# Point defects in crystals that contain antimony: maximum gap near the Fermi level and distance to the site's neighbours

For 10 point defects in crystals that contain antimony, PBE calculations in VASP 6.6.1 yield the maximum gap near the Fermi level and distance to the site's neighbours shown in the table.

```
crystal,crystal structure,defect,max. gap near the Fermi level (eV),mean distance to neighbours (Å)
Al7Sb3As4,R3m,"Se-doped, cell of 42 atoms",0.262,2.588
V3Sb3N8,R3,"C-doped, cell of 28 atoms",0.383,2.006
Sb2Te3,–,"4.76% Br, sheet",0.535,3.288
CuSbS2,Pnma,"Pb-doped, cell of 32 atoms",0.669,2.782
Sb4Te3S3,–,"Pb-doped, sheet, cell of 20 atoms",0.704,3.118
B2SbAs,R3m,"Ge-doped, cell of 28 atoms",0.733,2.103
Sb2Te2Se,–,"S-doped, sheet, cell of 35 atoms",0.788,2.706
K3Au3Sb2,R-3m,"Mg-doped, cell of 32 atoms",0.939,2.799
K6BiSbS8,Cm,16.7% Sr,1.110,3.629
K2NbSbO6,Fm-3m,"Hf-doped, cell of 40 atoms",1.898,2.072
```

At 1.898 eV, the maximum gap near the Fermi level of Hf-doped K2NbSbO6 is the largest in the set. Se-doped Al7Sb3As4 has the smallest, 0.262 eV. The table shows no clear relation between the distance to the site's neighbours and the maximum gap near the Fermi level. The mean maximum gap near the Fermi level is 1.316 eV over the 3 crystals that contain potassium and 0.582 eV over the others.